The table below lists the net spin moments per atom of 12 crystals of three elements, as calculated with PBE in CP2K. Structural relaxation was carried out beforehand, with PBEsol. The mean atomic mass is not a result of the calculations. It follows directly from the chemical formula.

| crystal | structure | net moment per atom (μB) | mean atomic mass (u) |
|---|---|---|---|
| YMnO3 | P6_3/mmc | 0.8 | 38.37 |
| Fe2NiC | Cc | 1.0 | 45.60 |
| HfVO4 | P-4m2 | 0.2 | 48.90 |
| FeCo2Si | Heusler | 1.4 | 50.45 |
| Fe8Co3Ni | Pm-3m | 2.3 | 56.85 |
| ZrAlFe4 | Pmma | 1.1 | 56.93 |
| Fe2CoRh | Cmmm | 2.1 | 68.38 |
| TiCo4W | F-43m | 0.3 | 77.91 |
| Mn2CuIr | C2/m | 0.0 | 91.41 |
| MnCuTe2 | P4/mmm | 1.1 | 93.42 |
| Rb2MnTe2 | Ibam | 1.0 | 96.21 |
| Nb5VPt2 | P-4m2 | 0.0 | 113.20 |

Knowing the mean atomic mass of a crystal in this table does not allow a reliable estimate of its net spin moment per atom. Averaged over the 5 crystals that contain iron, the net spin moment per atom is 1.6 μB. For the remaining crystals the mean is 0.5 μB. Although the mean atomic mass is almost equal for Fe8Co3Ni (56.85 u) and ZrAlFe4 (56.93 u), the net spin moment per atom differs markedly, at 2.3 μB against 1.1 μB.